We calculated the mean nearest-neighbour distance and density of states near the Fermi level of 14 crystals that contain titanium using PBE as implemented in CP2K, and the results are collected in the following table.

```
crystal,structure,mean nearest-neighbour distance (Å),DOS within 0.2 eV of the Fermi level (states/eV per atom)
HfTi,Cmmm,2.9488,1.929
TiPt,Pmma,2.7571,0.992
Ti3Al4,C2/m,2.7222,0.744
Ti2SiGe,P4/mmm,2.7391,0.609
Zr2TiNbSi4,Pmm2,2.6821,0.573
ZrTiNb2Si4,Pmm2,2.6180,0.554
TiAl4Ni,Amm2,2.6015,0.550
Ti5CN4,I4/m,2.1125,0.398
YTiO3,cubic perovskite,2.1060,0.387
Ti2PtMo,Heusler,2.7227,0.377
TiW2N3,P-6m2,2.1560,0.372
HfTiSiGe,Pm,2.5925,0.266
TiTaSi4,F222,2.5478,0.262
BaTiS3,cubic perovskite,2.6185,0.234
```

In general, a larger mean nearest-neighbour distance goes along with a higher density of states near the Fermi level in this set. For BaTiS3 and Ti5CN4 the tendency does not hold. With 2.6185 Å, the mean nearest-neighbour distance of BaTiS3 is larger than the 2.1125 Å of Ti5CN4, yet its density of states near the Fermi level, 0.234 states/eV per atom, is lower than 0.398 states/eV per atom.